# Calculated outward shift of the neighbours and maximum shift of a host atom for point defects in crystals that contain palladium

This brief covers 13 point defects in crystals that contain palladium. The outward shift of the neighbours and maximum shift of a host atom in the table come from my EAM calculations in LAMMPS 22 Jul 2025.

```json
[
  {"crystal": "Pd3Pt", "crystal structure": "Cu3Au type", "defect": "Pd-on-Pt antisite, cell of 32 atoms", "mean outward shift of neighbours (Å)": 0.01, "max. shift of a host atom (Å)": 0.005},
  {"crystal": "CoNi3Pd4", "crystal structure": "R-3m", "defect": "Ni-on-Co antisite, cell of 32 atoms", "mean outward shift of neighbours (Å)": 0.00, "max. shift of a host atom (Å)": 0.005},
  {"crystal": "FeCoPd", "crystal structure": "Imm2", "defect": "Fe-on-Co antisite, cell of 27 atoms", "mean outward shift of neighbours (Å)": 0.00, "max. shift of a host atom (Å)": 0.009},
  {"crystal": "Ag6AuPd", "crystal structure": "P4/mmm", "defect": "Pd-on-Au antisite, cell of 32 atoms", "mean outward shift of neighbours (Å)": -0.01, "max. shift of a host atom (Å)": 0.010},
  {"crystal": "CoNiPd", "crystal structure": "P3m1", "defect": "Ni vacancy, cell of 26 atoms", "mean outward shift of neighbours (Å)": -0.01, "max. shift of a host atom (Å)": 0.043},
  {"crystal": "Ag3Pd", "crystal structure": "Cu3Au type", "defect": "Pd vacancy, cell of 31 atoms", "mean outward shift of neighbours (Å)": -0.02, "max. shift of a host atom (Å)": 0.018},
  {"crystal": "Fe6Co3Ni2Pd", "crystal structure": "Cmmm", "defect": "Co vacancy (next to 8 Fe, 3 Ni and 1 Pd), cell of 23 atoms", "mean outward shift of neighbours (Å)": -0.02, "max. shift of a host atom (Å)": 0.067},
  {"crystal": "AuPd", "crystal structure": "R-3m", "defect": "Pd vacancy, cell of 31 atoms", "mean outward shift of neighbours (Å)": -0.03, "max. shift of a host atom (Å)": 0.038},
  {"crystal": "FeNiPd2", "crystal structure": "P2/m", "defect": "Ni-on-Pd antisite (next to 4 Fe, 2 Ni and 6 Pd), cell of 32 atoms", "mean outward shift of neighbours (Å)": -0.03, "max. shift of a host atom (Å)": 0.042},
  {"crystal": "FeNi2Pd", "crystal structure": "P4/mmm", "defect": "Ni-on-Pd antisite, cell of 32 atoms", "mean outward shift of neighbours (Å)": -0.04, "max. shift of a host atom (Å)": 0.046},
  {"crystal": "FeNi4Pd2Pt", "crystal structure": "Pmm2", "defect": "Ni vacancy (site 4 of 4), −0.5% biaxial strain in the (010) plane, cell of 31 atoms", "mean outward shift of neighbours (Å)": -0.04, "max. shift of a host atom (Å)": 0.121},
  {"crystal": "CoPd", "crystal structure": "R-3m", "defect": "Pd vacancy, cell of 31 atoms", "mean outward shift of neighbours (Å)": -0.05, "max. shift of a host atom (Å)": 0.061},
  {"crystal": "Fe4Co3Pd", "crystal structure": "Im-3m", "defect": "Co vacancy, cell of 31 atoms", "mean outward shift of neighbours (Å)": -0.06, "max. shift of a host atom (Å)": 0.058}
]
```

- Of all entries, the Pd-on-Pt antisite in Pd3Pt shows the largest outward shift of the neighbours, 0.01 Å. At the other end is the Co vacancy in Fe4Co3Pd, with -0.06 Å.
- On the whole, a larger outward shift of the neighbours mostly comes with a smaller maximum shift of a host atom here.
- Compare the Co vacancy in Fe6Co3Ni2Pd with the Ni-on-Pd antisite in FeNi2Pd: the Co vacancy in Fe6Co3Ni2Pd has the larger outward shift of the neighbours (-0.02 Å versus -0.04 Å), but a maximum shift of a host atom (0.067 Å) that is larger than that of the Ni-on-Pd antisite in FeNi2Pd (0.046 Å).
- The tendency also fails for the Ni vacancy in FeNi4Pd2Pt and the Co vacancy in Fe4Co3Pd. I get -0.04 Å and -0.06 Å for the outward shift of the neighbours, so the Ni vacancy in FeNi4Pd2Pt has the larger outward shift of the neighbours, but I get 0.121 Å and 0.058 Å for the maximum shift of a host atom, so its maximum shift of a host atom is larger.